# Calculated Young's modulus, bulk modulus and mean nearest-neighbour distance of crystals that contain gold

The Young's modulus, bulk modulus and mean nearest-neighbour distance given here for 18 crystals that contain gold were calculated, with PBE as the method and GPAW as the code. The column with the mean atomic mass needs no calculation, since the formula fixes it.

<table>
<tr><th>crystal</th><th>structure</th><th>Young's modulus (GPa)</th><th>bulk modulus (GPa)</th><th>mean atomic mass (u)</th><th>mean nearest-neighbour distance (Å)</th></tr>
<tr><td>Nb6AuPt</td><td>Pm-3</td><td>210.3</td><td>194.8</td><td>119</td><td>2.646</td></tr>
<tr><td>AuPt</td><td>R-3m</td><td>125.2</td><td>189.5</td><td>196</td><td>2.856</td></tr>
<tr><td>AuPt</td><td>CsCl type</td><td>84.8</td><td>184.1</td><td>196</td><td>2.800</td></tr>
<tr><td>Nb3Au</td><td>Pm-3n</td><td>176.6</td><td>183.7</td><td>119</td><td>2.694</td></tr>
<tr><td>Cu3Au</td><td>Cu3Au type</td><td>123.4</td><td>140.0</td><td>97</td><td>2.684</td></tr>
<tr><td>TiAu</td><td>CsCl type</td><td>99.4</td><td>136.8</td><td>122</td><td>2.837</td></tr>
<tr><td>AgAu</td><td>P4/mmm</td><td>75.3</td><td>114.8</td><td>152</td><td>2.920</td></tr>
<tr><td>AgAu</td><td>WC type</td><td>73.5</td><td>112.1</td><td>152</td><td>2.942</td></tr>
<tr><td>YAu</td><td>CsCl type</td><td>88.1</td><td>85.7</td><td>143</td><td>3.121</td></tr>
<tr><td>LiZn2Au</td><td>Heusler</td><td>65.5</td><td>83.4</td><td>84</td><td>2.699</td></tr>
<tr><td>InAu</td><td>rock salt</td><td>26.1</td><td>63.0</td><td>156</td><td>2.873</td></tr>
<tr><td>LiAu</td><td>CsCl type</td><td>33.1</td><td>58.3</td><td>102</td><td>2.716</td></tr>
<tr><td>NaCdAu2Ge2</td><td>Imm2</td><td>42.2</td><td>48.4</td><td>112</td><td>2.748</td></tr>
<tr><td>Na2Au3</td><td>Immm</td><td>37.4</td><td>42.7</td><td>127</td><td>2.857</td></tr>
<tr><td>Ba2AgAuBi2</td><td>P-6m2</td><td>54.0</td><td>36.5</td><td>166</td><td>3.163</td></tr>
<tr><td>Ba2AgAuBi2</td><td>P-3m1</td><td>53.0</td><td>36.0</td><td>166</td><td>3.160</td></tr>
<tr><td>CuAuHgI4</td><td>P222</td><td>17.9</td><td>15.4</td><td>138</td><td>2.708</td></tr>
<tr><td>CsRbAu2</td><td>Heusler</td><td>15.4</td><td>11.0</td><td>153</td><td>3.721</td></tr>
</table>

The bulk modulus and the Young's modulus broadly follow each other in this table: where one is higher, the other is mostly higher. Compare InAu and Ba2AgAuBi2 (P-6m2): InAu has a higher bulk modulus, 63.0 GPa against 36.5 GPa, and still its Young's modulus of 26.1 GPa is lower than the 54.0 GPa of Ba2AgAuBi2 (P-6m2).